For 7 crystals of space group P-31m, the elastic constant C33, longitudinal speed of sound, formation energy and density of states near the Fermi level given below were computed with the unnamed code at the r2SCAN level.

```
crystal	C33 (GPa)	longitudinal speed of sound (km/s)	formation energy (eV/atom)	DOS within 0.2 eV of the Fermi level (states/eV per atom)
Ni2Ir7	640.40	5.4	0.05	1.18
Ni2Rh7	453.36	6.1	0.04	1.30
Co7Ni2	425.00	6.2	-0.01	0.89
W2N	450.30	5.5	-0.05	0.52
Cr2N	432.58	8.6	-0.25	0.97
Mn2N	380.79	7.3	-0.35	0.40
Mn2ZnO6	194.62	6.9	-1.57	0.41
```

With some exceptions, the crystals with a higher longitudinal speed of sound show a lower formation energy. One departure from the trend concerns Cr2N and Mn2ZnO6: the longitudinal speed of sound of Cr2N is higher (8.6 km/s versus 6.9 km/s), yet its formation energy (-0.25 eV/atom) is higher than that of Mn2ZnO6 (-1.57 eV/atom). The mean longitudinal speed of sound is 5.9 km/s for the 3 crystals that contain nickel and 7.1 km/s for all others. The highest longitudinal speed of sound in the table, 8.6 km/s, belongs to Cr2N, and the lowest, 5.4 km/s, to Ni2Ir7.